Crystals that contain thallium: band gaps

For 11 crystals that contain thallium, the band gaps given here were computed at the PBEsol level using FLEUR. Structural relaxation was carried out beforehand with r2SCAN, and the resulting structures were used without further change. Unlike the other columns, the mean atomic mass is obtained from the formula rather than from the calculations.

```
crystal,mean atomic mass (u),band gap (eV)
TlCu7O4 (P2/m),59,0.3
NaTlCl3 (Fm-3m),67,0.8
Mg2AlTl (F-43m),70,0.0
TlSbO3 (R-3),75,2.6
TlCuO2 (P-4m2),75,0.0
Mg2GaTl (F-43m),81,0.0
CsTlCl3 (Fm-3m),89,0.9
InTlSe2 (I4/mcm),119,0.6
TlBiSe2 (I4/mcm),143,0.2
TlSb2 (P6/mmm),149,0.0
TlI (Cmcm),166,2.0
```

Within this table, knowing the band gap of a crystal gives little indication of its mean atomic mass.